All values of maximum gap near the Fermi level and maximum atomic spin moment in this table come from PBE calculations performed with SIESTA on 9 point defects in crystals that contain fluorine. Prior to computing the properties, each structure was relaxed with r2SCAN.

```
crystal	crystal structure	defect	max. gap near the Fermi level (eV)	max. spin moment of an atom (μB)
Cs3AlF6	Fm-3m	Al vacancy, cell of 39 atoms	5.88	0.40
BaSr3F8	Pm-3m	H interstitial, cell of 25 atoms	3.43	0.84
LiF	rock salt	F vacancy, cell of 53 atoms	5.84	0.11
Rb2NaYF6	Fm-3m	Zr-doped, cell of 40 atoms	6.73	0.69
Cs2NaYF6	Fm-3m	Zr-doped, cell of 40 atoms	6.82	0.79
Cs2YAgF6	Fm-3m	Cd-doped, cell of 40 atoms	2.35	0.48
CaClF	P6_3/mmc	Sc-doped, cell of 24 atoms	4.95	0.81
LaLuF6	P2/m	Hf-doped, cell of 32 atoms	6.36	0.69
RbNaF2	R-3m	F vacancy, cell of 27 atoms	4.70	0.12
```

The smallest maximum atomic spin moment is found for the F vacancy in LiF (0.11 μB), the largest maximum atomic spin moment for the H interstitial in BaSr3F8 (0.84 μB). For these entries, knowing the maximum gap near the Fermi level does not allow the maximum atomic spin moment to be judged in any clear way.